Density of states near the Fermi level and distance to the site's neighbours across point defects in crystals that contain carbon

The values in this table are density of states near the Fermi level and distance to the site's neighbours for 6 point defects in crystals that contain carbon, calculated in VASP at the r2SCAN level.

| crystal | crystal structure | defect | DOS within 0.4 eV of the Fermi level (states/eV per atom) | mean distance to neighbours (Å) |
|---|---|---|---|---|
| Hf2SnC | P6_3/mmc | 12.5% N | 0.33 | 2.272 |
| FeCO3 | R-3c | 12.5% B | 0.31 | 1.378 |
| Ti5TaSi2C4 | P3m1 | 25% Ga | 0.30 | 2.950 |
| WSiC2 | R3m | 25% Ga | 0.30 | 2.038 |
| TiWCN | P3m1 | 25% Ta | 0.26 | 2.194 |
| LiC6 | P6/mmm | 2.78% B | 0.15 | 1.486 |

The highest density of states near the Fermi level in the table belongs to Hf2SnC with 12.5% N (0.33 states/eV per atom), and the lowest to LiC6 with 2.78% B (0.15 states/eV per atom). For these crystals, knowing the density of states near the Fermi level does not help much in guessing the distance to the site's neighbours.